**Elastic constant C44, longitudinal speed of sound and density for a set of crystals of two elements**

Using UPET and PET-MAD-S 1.6, we calculated the elastic constant C44, longitudinal speed of sound and density of 16 crystals of two elements, and the table that follows lists them for each crystal.

```
crystal	C44 (GPa)	longitudinal speed of sound (km/s)	density (g/cm³)
TiC (zinc blende)	57	7.62	3.79
SnS2 (Fd-3m)	38	4.46	4.29
InP (wurtzite)	24	4.72	4.71
InAs (wurtzite)	23	4.08	5.54
SnP (rock salt)	31	4.67	5.82
PdP2 (Pa-3)	57	6.40	5.90
ZrO2 (fluorite)	87	8.23	6.23
SnTe (rock salt)	10	3.21	6.28
SbO2 (fluorite)	61	6.73	6.95
WS2 (Fd-3m)	40	4.22	7.72
ZnCu6 (R-3m)	44	4.65	9.00
Cu5Mo (P6_322)	32	5.00	9.30
InPd5 (R32)	30	4.23	11.44
Au2O (Pn-3m)	1	2.89	12.86
Ta4Cu3 (P6/mmm)	93	4.70	14.29
AlIr7 (Fm-3m)	201	4.84	20.20
```

Crystals with a higher elastic constant C44 tend to have a higher longitudinal speed of sound as well. Not every pair follows the trend. Compare WS2 and InP: the elastic constant C44 is 40 GPa for WS2 and 24 GPa for InP, while the longitudinal speed of sound is 4.22 km/s and 4.72 km/s, so here the longitudinal speed of sound is lower for the crystal whose elastic constant C44 is higher.

Likewise, the longitudinal speed of sound of AlIr7, 4.84 km/s, is lower than that of TiC, 7.62 km/s, even though the elastic constant C44 of AlIr7 is higher (201 GPa versus 57 GPa). The longitudinal speed of sound is highest for ZrO2, at 8.23 km/s, and lowest for Au2O, at 2.89 km/s.